The following table gives calculated minimum direct gap and ionisation energy for 9 films with (110) faces. The calculations used HSE06 and were carried out with VASP. Before the present calculations, each structure was relaxed with LDA.

```
crystal      crystal structure    film  minimum direct gap (eV)  ionisation energy (eV)
TiO2(110)             I4_1/amd   6.6 Å                    3.730                    7.44
CdTe(110)          zinc blende   9.1 Å                    2.315                    5.73
ScInN2(110)             P4/mmm   9.0 Å                    1.746                    4.20
InAlN2(110)              I-42d   4.9 Å                    1.935                    5.73
ZnSe(110)          zinc blende   9.8 Å                    3.059                    6.23
LuYN2(110)              P4/mmm   9.5 Å                    1.137                    3.71
InSb(110)          zinc blende  11.4 Å                    1.367                    4.89
AlP(110)           zinc blende   9.6 Å                    1.996                    6.21
BeSe(110)          zinc blende   7.2 Å                    4.032                    6.59
```

The minimum direct gap ranges from 1.137 eV for LuYN2(110) to 4.032 eV for BeSe(110). Crystals with a larger minimum direct gap tend to have a higher ionisation energy as well, although the relation is not strict. The tendency does not hold for CdTe(110) and AlP(110). Although the minimum direct gap of CdTe(110) is larger (2.315 eV compared with 1.996 eV), its ionisation energy, 5.73 eV, is lower than that of AlP(110), 6.21 eV. Of the crystals listed, 3 contain nitrogen. Their mean minimum direct gap is 1.606 eV, against 2.750 eV for the remainder.